Films with (110) faces compared by surface energy and mean nearest-neighbour distance

For 14 films with (110) faces the table gives surface energy and mean nearest-neighbour distance, each value calculated at the PBE level with GPAW 26.7.0.

| crystal | crystal structure | film | surface energy (J/m²) | mean nearest-neighbour distance (Å) |
|---|---|---|---|---|
| ScAuSn(110) | half-Heusler | 6.9 Å | 1.240 | 2.799 |
| NbMo(110) | CsCl type | 13.7 Å | 2.594 | 2.747 |
| CoNiW2(110) | Pmmm | 4.3 Å | 2.461 | 2.497 |
| ScAuGe(110) | half-Heusler | 6.7 Å | 1.351 | 2.710 |
| NbP(110) | I4_1md | 4.7 Å | 1.993 | 2.498 |
| Ti2N(110) | I4_1/amd | 5.9 Å | 2.677 | 1.988 |
| Al2CuRu(110) | P4/mmm | 4.3 Å | 1.637 | 2.568 |
| LiPb(110) | CsCl type | 12.6 Å | 0.443 | 3.056 |
| ScGa(110) | CsCl type | 9.5 Å | 1.144 | 2.898 |
| Fe(110) | bcc | 4.0 Å | 2.442 | 2.435 |
| Cu(110) | fcc | 9.0 Å | 1.526 | 2.508 |
| YMg(110) | CsCl type | 13.4 Å | 0.956 | 3.252 |
| Nb(110) | bcc | 9.4 Å | 2.068 | 2.766 |
| YInAg(110) | I4mm | 12.4 Å | 0.674 | 3.006 |

YMg(110) comes out with the largest mean nearest-neighbour distance in the table, 3.252 Å, while Ti2N(110) has the smallest, 1.988 Å. On the whole, the higher the surface energy, the smaller the mean nearest-neighbour distance, as a rule rather than without fail. Compare NbMo(110) with NbP(110). The surface energy is higher for NbMo(110) (2.594 J/m² against 1.993 J/m²), but the mean nearest-neighbour distance of NbMo(110) is larger (2.747 Å against 2.498 Å).